Here we look at 9 crystals of space group P3m1. Their Poisson's ratio, basal-plane product of resistivity and mean free path and mean nearest-neighbour distance were calculated with r2SCAN in the unnamed code and are given in the table.

| crystal | Poisson's ratio | basal-plane product of resistivity and mean free path (×10⁻¹⁶ Ω m²) | mean nearest-neighbour distance (Å) |
|---|---|---|---|
| AgRhRu2 | 0.3119 | 4.831 | 2.638 |
| TaNbMo | 0.3712 | 6.045 | 2.765 |
| CuAgRhIr | 0.3342 | 6.911 | 2.655 |
| TaMoN | 0.3556 | 7.242 | 2.140 |
| WMoC | 0.2782 | 8.951 | 2.116 |
| AlCuPt2 | 0.3354 | 9.634 | 2.561 |
| ZrWN | 0.2871 | 13.655 | 2.171 |
| HfMoN | 0.2729 | 14.124 | 2.163 |
| ZrHfCN | 0.2432 | 22.553 | 2.299 |

Of the crystals in the table, TaNbMo has the highest Poisson's ratio, at 0.3712, and ZrHfCN has the lowest Poisson's ratio, at 0.2432. As a rule of thumb for this table, the basal-plane product of resistivity and mean free path is smaller in crystals whose Poisson's ratio is higher. Not every pair fits. TaMoN has a Poisson's ratio of 0.3556 and AgRhRu2 one of 0.3119, so the Poisson's ratio of TaMoN is higher, but the basal-plane product of resistivity and mean free path of TaMoN is larger: 7.242 ×10⁻¹⁶ Ω m², compared with 4.831 ×10⁻¹⁶ Ω m² for AgRhRu2. Taking only the 4 crystals that contain nitrogen, we get a mean Poisson's ratio of 0.2897. The other crystals give 0.3262.